## Table of crystals of space group P-1 with formation energy and mean nearest-neighbour distance

The table holds 8 crystals of space group P-1. It lists their formation energy and mean nearest-neighbour distance. The unnamed code was used to compute these with r2SCAN+rVV10. The mean atomic mass is not a calculated result. It follows from the formula.

| crystal | mean atomic mass (u) | formation energy (eV/atom) | mean nearest-neighbour distance (Å) |
|---|---|---|---|
| TeH5C9ClO | 17.19 | -0.0851 | 1.288 |
| H2SeC6S2Cl2 | 22.16 | 0.1034 | 1.436 |
| H2SeC6S2Br2 | 29.00 | 0.1608 | 1.462 |
| H2SeC6S2I2 | 36.23 | 0.2182 | 1.496 |
| KLi3PbO4 | 36.79 | -1.7208 | 2.032 |
| MgMnW2O8 | 47.91 | -2.5211 | 1.875 |
| VMnSn2Se8 | 81.26 | -0.5476 | 2.559 |
| ZrHfSe6 | 92.94 | -1.2100 | 2.534 |

The mean atomic mass mostly grows with the mean nearest-neighbour distance. A few crystals may break this pattern. An exception: KLi3PbO4 has a mean nearest-neighbour distance of 2.032 Å, above the 1.875 Å of MgMnW2O8. Its mean atomic mass, 36.79 u, is lower than the 47.91 u of MgMnW2O8.